For 15 crystals that contain indium, we calculated the electronic permittivity, maximum zone-centre phonon frequency without LO shift and effective hole mass with r2SCAN in the unnamed code, and the results are collected in the table below.

| crystal | electronic relative permittivity | max. phonon at Γ, no LO shift (cm⁻¹) | hole mass (mₑ) |
|---|---|---|---|
| GaInP2 (Pmn2_1) | 9.623 | 368.69 | 0.213 |
| Ga2InP3 (I-4m2) | 9.560 | 364.27 | 0.219 |
| Al5InAs6 (P31m) | 8.674 | 361.82 | 0.292 |
| Sc3Ga2InN6 (P3m1) | 8.418 | 678.34 | 0.649 |
| Sc4In3N7 (C2/m) | 8.400 | 590.38 | 0.498 |
| YScIn2N4 (R-3m) | 8.044 | 596.39 | 0.626 |
| YInCO (P6_3mc) | 7.502 | 577.53 | 0.531 |
| YAlInN3 (P3m1) | 7.355 | 649.42 | 0.732 |
| Be2InCuS4 (I-42m) | 6.115 | 547.13 | 0.605 |
| Sc3AlIn2N6 (P31m) | 6.034 | 658.39 | 1.480 |
| InAlN2 (Cm) | 5.563 | 713.81 | 0.459 |
| Al2GaInN4 (Pm) | 5.144 | 739.23 | 0.614 |
| YV2InO8 (I-4) | 4.961 | 837.11 | 2.385 |
| In2Ag2IBr2Cl (P4mm) | 4.460 | 165.15 | 0.781 |
| LiMg2InS4 (I-42m) | 4.156 | 365.41 | 0.693 |

Crystals with a larger effective hole mass tend to have a lower electronic permittivity. Exceptions do occur. Sc3Ga2InN6 has a larger effective hole mass than InAlN2 (0.649 mₑ against 0.459 mₑ), yet its electronic permittivity is higher (8.418 against 5.563). Of all entries, GaInP2 has the highest electronic permittivity (9.623) and LiMg2InS4 the lowest (4.156).